This entry gives minimum optical phonon frequency, band gap and maximum zone-centre phonon frequency without LO shift for 10 crystals of space group R3m that contain sulfur. The values come from LDA calculations in CP2K.

```json
[
  {"crystal": "Ga2Te2S", "min. optical phonon at Γ (cm⁻¹)": 15.32, "band gap (eV)": 0.000, "max. phonon at Γ, no LO shift (cm⁻¹)": 273.2},
  {"crystal": "InTlS3", "min. optical phonon at Γ (cm⁻¹)": -62.23, "band gap (eV)": 0.000, "max. phonon at Γ, no LO shift (cm⁻¹)": 270.4},
  {"crystal": "Hg2TeS", "min. optical phonon at Γ (cm⁻¹)": 18.08, "band gap (eV)": 0.000, "max. phonon at Γ, no LO shift (cm⁻¹)": 250.8},
  {"crystal": "InSbTe2S", "min. optical phonon at Γ (cm⁻¹)": 53.40, "band gap (eV)": 0.000, "max. phonon at Γ, no LO shift (cm⁻¹)": 216.9},
  {"crystal": "Hg5Se2S3", "min. optical phonon at Γ (cm⁻¹)": 17.35, "band gap (eV)": 0.000, "max. phonon at Γ, no LO shift (cm⁻¹)": 281.5},
  {"crystal": "GeSnSeS", "min. optical phonon at Γ (cm⁻¹)": 70.46, "band gap (eV)": 0.192, "max. phonon at Γ, no LO shift (cm⁻¹)": 213.3},
  {"crystal": "Cd5Se4S", "min. optical phonon at Γ (cm⁻¹)": 24.74, "band gap (eV)": 0.393, "max. phonon at Γ, no LO shift (cm⁻¹)": 282.3},
  {"crystal": "MgHgS2", "min. optical phonon at Γ (cm⁻¹)": 41.72, "band gap (eV)": 0.572, "max. phonon at Γ, no LO shift (cm⁻¹)": 341.6},
  {"crystal": "InS", "min. optical phonon at Γ (cm⁻¹)": 46.98, "band gap (eV)": 0.607, "max. phonon at Γ, no LO shift (cm⁻¹)": 298.9},
  {"crystal": "MgCdSeS", "min. optical phonon at Γ (cm⁻¹)": 46.28, "band gap (eV)": 1.427, "max. phonon at Γ, no LO shift (cm⁻¹)": 345.6}
]
```

- A higher maximum zone-centre phonon frequency without LO shift mostly goes with a larger band gap in this table.
- An example that breaks the trend is Ga2Te2S, whose maximum zone-centre phonon frequency without LO shift of 273.2 cm⁻¹ is higher than the 213.3 cm⁻¹ of GeSnSeS, but whose band gap of 0.000 eV is smaller than the 0.192 eV of GeSnSeS.
- For MgHgS2 and MgCdSeS, the maximum zone-centre phonon frequency without LO shift is close (341.6 cm⁻¹, 345.6 cm⁻¹). The band gap is 0.572 eV for MgHgS2 and 1.427 eV for MgCdSeS.

Some frequencies below may be negative. These are imaginary frequencies, and they mean the structure is not stable in this form.